The following table gives calculated values for 11 crystals of three elements: the mean nearest-neighbour distance and elastic constant C33, obtained with LDA in CP2K. The mean atomic mass is simply worked out from the formula, not obtained from the calculations.

\begin{tabular}{lrrr}
\hline
crystal & mean nearest-neighbour distance (Å) & C33 (GPa) & mean atomic mass (u) \\
\hline
InPO3 (R3m) & 1.6692 & 235.04 & 39 \\
YAgO2 (P6\_3/mmc) & 2.0778 & 291.48 & 57 \\
Al3P2N (P3m1) & 2.1124 & 240.68 & 26 \\
GaBSb2 (P3m1) & 2.3606 & 185.30 & 81 \\
MoSiGe (I4mm) & 2.5975 & 444.56 & 66 \\
Al2Ge2Se5 (P-3m1) & 2.6110 & 51.10 & 66 \\
SnSeS (P3m1) & 2.6171 & 32.92 & 77 \\
BiIO (P4/nmm) & 2.6721 & 30.70 & 117 \\
In2TeSe (P6\_3mc) & 2.7191 & 35.66 & 109 \\
In2GeTe4 (R-3m) & 2.8958 & 36.67 & 116 \\
CdPbI4 (P3m1) & 3.0709 & 23.15 & 138 \\
\hline
\end{tabular}

The highest elastic constant C33 belongs to MoSiGe, at 444.56 GPa. The lowest elastic constant C33 belongs to CdPbI4, at 23.15 GPa. As a tendency, a higher elastic constant C33 goes with a lower mean atomic mass. A few crystals may depart from it. An exception can be seen in MoSiGe and InPO3. With an elastic constant C33 of 444.56 GPa against 235.04 GPa, MoSiGe has the higher elastic constant C33, and still its mean atomic mass is higher: 66 u against 39 u for InPO3. If we take only the 3 crystals that contain selenium, the mean elastic constant C33 is 39.89 GPa. The crystals outside this group give a mean of 185.95 GPa.